Calculated band gaps of crystals of space group P3m1

The table lists the band gaps of 11 crystals of space group P3m1, calculated with TPSS in Quantum ESPRESSO. The structures used here were first relaxed with r2SCAN. Unlike the other columns, the mean atomic mass follows directly from the formula.

| crystal | band gap (eV) | mean atomic mass (u) |
|---|---|---|
| TaVN2 | 0.000 | 64.98 |
| ZrV5CN5 | 0.000 | 35.66 |
| TaNbCr2C2 | 0.000 | 66.98 |
| ZrNb5CN5 | 0.000 | 53.15 |
| Ta2NbMoP4 | 0.000 | 84.33 |
| AuBS2 | 0.185 | 67.97 |
| NaAgF2 | 0.766 | 42.21 |
| ZnCd2HgS4 | 0.814 | 77.38 |
| NaAgBr2 | 1.907 | 72.67 |
| NaAgCl2 | 2.190 | 50.44 |
| Al2BN3 | 4.497 | 17.80 |

Along NaAgF2 0.766 eV, NaAgCl2 2.190 eV, NaAgBr2 1.907 eV, one element moves down its group, and the band gap goes up at some steps and down at others. Sorting by the mean atomic mass gives no recognizable order in the band gap. Mean band gap: 0.000 eV for the 3 crystals that contain niobium, 1.295 eV for the rest.